Below are mean nearest-neighbour distance, electron affinity, band gap and ionisation energy for 12 sheets that contain gallium. All numbers come from our own PBEsol calculations in GPAW.

\begin{tabular}{lrrrr}
\hline
crystal & mean nearest-neighbour distance (Å) & electron affinity (eV) & band gap (eV) & ionisation energy (eV) \\
\hline
Ga2InSe2S & 2.44 & 4.00 & 1.92 & 5.927 \\
Ga3Tl3Se4S2 & 2.46 & 4.65 & 1.18 & 5.832 \\
Al4GaInTe3Se3 & 2.51 & 3.72 & 1.90 & 5.618 \\
Ga2In4TeSe5 & 2.58 & 4.35 & 1.13 & 5.482 \\
Ga2InTe3 & 2.60 & 3.83 & 1.56 & 5.389 \\
Al3GaTe4 & 2.59 & 3.51 & 1.38 & 4.892 \\
Ga7InSe8 & 2.47 & 3.95 & 1.96 & 5.911 \\
GaIn2S3 & 2.40 & 4.25 & 2.12 & 6.377 \\
CrGaBr6 & 2.49 & 4.81 & 1.61 & 6.419 \\
GaTeCl & 2.35 & 4.22 & 2.30 & 6.529 \\
GaIn5Te3Se3 & 2.63 & 4.07 & 1.55 & 5.620 \\
Ga2InSe3 & 2.49 & 3.84 & 1.77 & 5.611 \\
\hline
\end{tabular}

The mean nearest-neighbour distance and the band gap tend to move in opposite directions: a larger mean nearest-neighbour distance usually comes with a smaller band gap. Al4GaInTe3Se3 and Ga3Tl3Se4S2 do not fit the tendency. With the larger mean nearest-neighbour distance (2.51 Å against 2.46 Å), Al4GaInTe3Se3 still has the larger band gap (1.90 eV against 1.18 eV). The band gap is largest for GaTeCl (2.30 eV) and smallest for Ga2In4TeSe5 (1.13 eV).